### Effective hole mass and band gap of crystals that contain sulfur

The table lists effective hole mass and band gap for 10 crystals that contain sulfur, calculated with PBEsol in GPAW 26.7.0. The calculations start from structures that had previously been relaxed with rev-vdW-DF2. The mean atomic mass is not a result of the calculations, but follows directly from the chemical formula.

```
crystal     structure  hole mass (mₑ)  mean atomic mass (u)  band gap (eV)
Pb4TeSe2S          Pm             0.2                 143.3            0.3
Ga4TeSe2S          Cm             0.3                  74.6            0.4
Ge3SnSe3S          Pm             0.3                  75.7            0.6
Ge7SnSe6S2         Pm             0.5                  72.8            0.6
Ge3PbSe3S          Pm             0.4                  86.8            0.6
Sn4SeS3            Pm             0.3                  81.2            0.6
GeSnS2             P1             0.4                  63.9            0.8
WS2               R3m             0.7                  82.7            1.0
GeSnS2             Cc             0.4                  63.9            1.0
MgPbSeS         P-6m2             0.6                  85.6            1.0
```

The largest effective hole mass in the table belongs to WS2 (0.7 mₑ), the smallest to Pb4TeSe2S (0.2 mₑ). In most pairs of crystals, the one with the larger band gap also has the larger effective hole mass. A departure from this pattern is seen for GeSnS2 (P1) and Ge7SnSe6S2. Their band gaps are 0.8 eV and 0.6 eV, so GeSnS2 (P1) has the larger band gap, but the effective hole masses are 0.4 mₑ and 0.5 mₑ, so the effective hole mass of GeSnS2 (P1) is smaller. With PBEsol, calculated band gaps tend to be smaller than measured values.